# Crystals of three elements: formation energy, volume per atom and density

The formation energy, volume per atom and density given here for 9 crystals of three elements are results of r2SCAN calculations carried out with GPAW. The mean atomic mass is not a calculated result but follows from the formula.

```json
[
  {"crystal": "TlAuPd2 (P4_2/mmc)", "formation energy (eV/atom)": -0.1751, "mean atomic mass (u)": 154, "volume per atom (Å³)": 17.50, "density (g/cm³)": 14.57},
  {"crystal": "RbIn6Au4 (P-6m2)", "formation energy (eV/atom)": -0.3385, "mean atomic mass (u)": 142, "volume per atom (Å³)": 23.55, "density (g/cm³)": 10.01},
  {"crystal": "TaNbSb2 (Cm)", "formation energy (eV/atom)": -0.1232, "mean atomic mass (u)": 129, "volume per atom (Å³)": 21.18, "density (g/cm³)": 10.14},
  {"crystal": "InCuTe2 (I-42d)", "formation energy (eV/atom)": -0.3769, "mean atomic mass (u)": 108, "volume per atom (Å³)": 30.18, "density (g/cm³)": 5.96},
  {"crystal": "BaRh2As2 (I4/mmm)", "formation energy (eV/atom)": -0.9208, "mean atomic mass (u)": 99, "volume per atom (Å³)": 21.62, "density (g/cm³)": 7.57},
  {"crystal": "TiAlPt (P6_3/mmc)", "formation energy (eV/atom)": -0.9693, "mean atomic mass (u)": 90, "volume per atom (Å³)": 15.30, "density (g/cm³)": 9.77},
  {"crystal": "MgAlAg2 (Heusler)", "formation energy (eV/atom)": -0.1625, "mean atomic mass (u)": 67, "volume per atom (Å³)": 16.88, "density (g/cm³)": 6.57},
  {"crystal": "Ti3NiSi4 (Pm)", "formation energy (eV/atom)": -0.5419, "mean atomic mass (u)": 39, "volume per atom (Å³)": 14.09, "density (g/cm³)": 4.63},
  {"crystal": "MgAl2O4 (spinel)", "formation energy (eV/atom)": -3.2234, "mean atomic mass (u)": 20, "volume per atom (Å³)": 9.51, "density (g/cm³)": 3.55}
]
```

TlAuPd2 has the highest density of the table, 14.57 g/cm³, and MgAl2O4 the lowest, 3.55 g/cm³. The mean atomic mass mostly increases along with the density.

An exception is TiAlPt: its density is higher than that of InCuTe2 (9.77 g/cm³ against 5.96 g/cm³), yet its mean atomic mass is lower (90 u against 108 u). For InCuTe2, heavier atoms are combined with a lower density than for TiAlPt. The explanation lies in the volume per atom, which is 30.18 Å³ for InCuTe2 and only 15.30 Å³ for TiAlPt.